This report covers 10 crystals of space group I4/mmm. For each of them I calculated the maximum atomic spin moment and volume per atom with PBE in VASP 6.6.1, and the table gives the values.

```
crystal       max. spin moment of an atom (μB)  volume per atom (Å³)
Gd2TeO2                                   6.77                  20.1
EuCo2Ge2                                  6.46                  16.7
BaMnSb2                                   3.77                  30.7
La2CrO4                                   2.30                  13.5
BaMn2As2                                  2.06                  20.5
Al2Co2Pt                                  1.28                  12.8
ZrTi7Co8                                  0.93                  13.6
Lu12Ga2FeNi2                              0.00                  23.7
Sc2Zr2Ni4Si7                              0.00                  14.3
YGa8Ni4                                   0.00                  14.7
```

- I find the largest volume per atom for BaMnSb2, at 30.7 Å³, and the smallest volume per atom for Al2Co2Pt, at 12.8 Å³.
- As far as these results go, there is no clear link between volume per atom and maximum atomic spin moment.
- The volume per atom of Gd2TeO2, 20.1 Å³, is close to that of BaMn2As2, 20.5 Å³. The maximum atomic spin moment is not, since I get 6.77 μB and 2.06 μB.
- For the 3 entries that contain cobalt, I get a mean volume per atom of 14.4 Å³. The other crystals give a mean of 19.6 Å³.